We calculate the net spin moment per atom, band gap and formation energy of 9 crystals of three elements with r2SCAN+D3(BJ), running GPAW 26.7.0, and collect the results in this table. The calculations do not produce the mean atomic mass. We compute it from the formula.

```
crystal,structure,net moment per atom (μB),band gap (eV),mean atomic mass (u),formation energy (eV/atom)
TiReS4,P-3m1,0.083,0.0,60,-0.9461
VP2S6,R3,0.111,0.0,34,-0.5565
VSn3Se8,P-3m1,0.118,0.0,87,-0.4877
VSnSe4,P2/m,0.183,0.0,81,-0.5696
CuSnO3,Pmma,0.200,0.0,46,-1.1907
VClO,Pmmn,0.667,0.2,34,-2.1908
VI2Cl2,Cmmm,0.200,0.5,75,-1.1096
CrGeTe3,R-3,0.600,0.6,101,-0.3254
CuGeO3,Pmma,0.200,0.9,37,-1.3294
```

The net spin moment per atom ranges from 0.083 μB for TiReS4 to 0.667 μB for VClO. A larger net spin moment per atom generally goes with a larger band gap in this table. VClO and CuGeO3 run against this tendency: VClO has the larger net spin moment per atom (0.667 μB against 0.200 μB), yet its band gap is smaller (0.2 eV against 0.9 eV).